### Crystals of three elements: elastic constant C33, elastic constant C44 and minimum optical phonon frequency from calculation

The table below lists the elastic constant C33, elastic constant C44 and minimum optical phonon frequency of 14 crystals of three elements, all calculated with MACE-MPA-0 in MACE.

| crystal | C33 (GPa) | C44 (GPa) | min. optical phonon at Γ (cm⁻¹) |
|---|---|---|---|
| LiIn4Cu (I422) | 54.6 | 8 | 51.2 |
| LiAg3O2 (R-3m) | 72.2 | 9 | 58.4 |
| AgSnBi (R-3m) | 40.2 | 17 | 32.0 |
| MgZn5Se6 (R3) | 95.9 | 19 | 52.1 |
| BaLiP (P-62m) | 77.9 | 28 | 70.8 |
| Ga2Cu3Ag3 (P-6m2) | 152.3 | 28 | 42.3 |
| SiGeSn2 (P-4m2) | 83.3 | 30 | 66.6 |
| ZnCuO2 (P-4m2) | 153.4 | 41 | 91.0 |
| Y4GaN5 (R-3m) | 302.1 | 72 | 58.9 |
| TiPdSi (P4/nmm) | 162.4 | 75 | 113.5 |
| TaSi7C8 (R3m) | 441.6 | 90 | 62.1 |
| Ni2PdPt (P4/mmm) | 258.1 | 117 | 94.7 |
| TiTaC2 (P4/mmm) | 693.2 | 201 | 191.7 |
| TaNb2C3 (P-3m1) | 554.1 | 222 | 100.4 |

In most cases, a higher minimum optical phonon frequency goes together with a higher elastic constant C44. One deviation concerns LiAg3O2 and Ga2Cu3Ag3, where the minimum optical phonon frequency is higher for LiAg3O2 (58.4 cm⁻¹, compared with 42.3 cm⁻¹ for Ga2Cu3Ag3) but the elastic constant C44 of LiAg3O2 (9 GPa) is lower than that of Ga2Cu3Ag3 (28 GPa). BaLiP and Y4GaN5 provide a further exception: with 70.8 cm⁻¹, the minimum optical phonon frequency of BaLiP is higher than the 58.9 cm⁻¹ of Y4GaN5, while the elastic constant C44 of BaLiP, at 28 GPa, is lower than that of Y4GaN5 (72 GPa). Averaged over the 3 entries that contain carbon, the minimum optical phonon frequency is 118.1 cm⁻¹, whereas the remaining crystals average 66.5 cm⁻¹.